## Crystals of space group I-4: calculated bulk modulus, density and transverse speed of sound

For 10 crystals of space group I-4, the bulk modulus, density and transverse speed of sound were calculated with r2SCAN in the unnamed plane-wave code. The values are collected in the following table.

```
crystal     bulk modulus (GPa)  density (g/cm³)  transverse speed of sound (km/s)
BaSrZrTiO6                 169             5.71                             4.154
BeSO4                       36             2.50                             3.831
Ga5AsP4                     85             4.39                             3.566
SiGeO4                      28             2.99                             2.893
ZrHfTiGeO8                 226             6.80                             2.881
ZnCu2SiSe4                  71             5.27                             2.458
ZnAlInSe4                   40             4.83                             2.167
ZnAg2SnS4                   62             4.77                             1.891
GaInAg2Se4                  54             5.62                             1.651
ScSbO4                       8             2.40                             1.497
```

In general, a higher bulk modulus goes with a higher density, although the trend is not strict. The trend does not hold for Ga5AsP4 and GaInAg2Se4. Although the bulk modulus of Ga5AsP4 is higher, at 85 GPa compared with 54 GPa, its density is lower: 4.39 g/cm³ against 5.62 g/cm³. The highest density in the table belongs to ZrHfTiGeO8 (6.80 g/cm³), the lowest to ScSbO4 (2.40 g/cm³).